For 15 films that contain germanium I computed the ionisation energy, electron affinity and minimum direct gap using LDA as implemented in PySCF 2.15.1. The values are collected below. Before these calculations I relaxed the structures with PBEsol.

\begin{tabular}{lrrrrr}
\hline
crystal & crystal structure & film & ionisation energy (eV) & electron affinity (eV) & minimum direct gap (eV) \\
\hline
Si2GeSn(11-20) & R3m & 4.1 Å, H-capped & 5.00 & 2.94 & 2.1 \\
GeO2(0001) & P3\_221 & 5.7 Å & 8.52 & 6.74 & 1.8 \\
Ge2SnS3(11-20) & P3m1 & 3.8 Å & 5.23 & 4.18 & 1.4 \\
GeSn4Te2S3(010) & R3m & 4.2 Å & 5.01 & 3.97 & 1.1 \\
Ge3S2O4(101) & – & 7 Å, S at the surface & 6.28 & 5.32 & 1.0 \\
Ge2SeS(010) & Cm & 7.7 Å & 5.28 & 4.49 & 0.9 \\
GeSnO4(010) & Cmmm & 9.8 Å & 7.70 & 6.93 & 0.8 \\
Ge3Se2O4(101) & – & 7 Å, Se at the surface & 5.39 & 4.79 & 0.8 \\
GePbSeS(100) & Pmn2\_1 & 8.1 Å & 4.95 & 4.19 & 0.8 \\
Si2GeN4(010) & P2\_1/m & 4.4 Å & 6.30 & 5.67 & 0.7 \\
SiGe2Pb(11-20) & R3m & 4.2 Å & 4.85 & 4.46 & 0.6 \\
Ge2Sn3C(11-20) & P3m1 & 4.1 Å & 4.84 & 4.48 & 0.6 \\
Ge2SnTe2Se(010) & Cm & 6.3 Å & 4.80 & 4.49 & 0.6 \\
Ge2Sb2Te5(010) & Cm & 6.0 Å & 4.60 & 4.12 & 0.5 \\
Ge2SnPb(100) & Pmn2\_1 & 4.4 Å & 4.87 & 4.53 & 0.4 \\
\hline
\end{tabular}

The largest electron affinity here belongs to GeSnO4(010), at 6.93 eV. At the other end is Si2GeSn(11-20), with 2.94 eV. As a rule, a higher ionisation energy goes with a larger electron affinity in this table. Compare GeSn4Te2S3(010) with Ge2SnTe2Se(010): the first has the higher ionisation energy (5.01 eV against 4.80 eV) and still the smaller electron affinity (3.97 eV against 4.49 eV). Mean electron affinity: 5.95 eV over the 4 crystals that contain oxygen, 4.32 eV over the rest.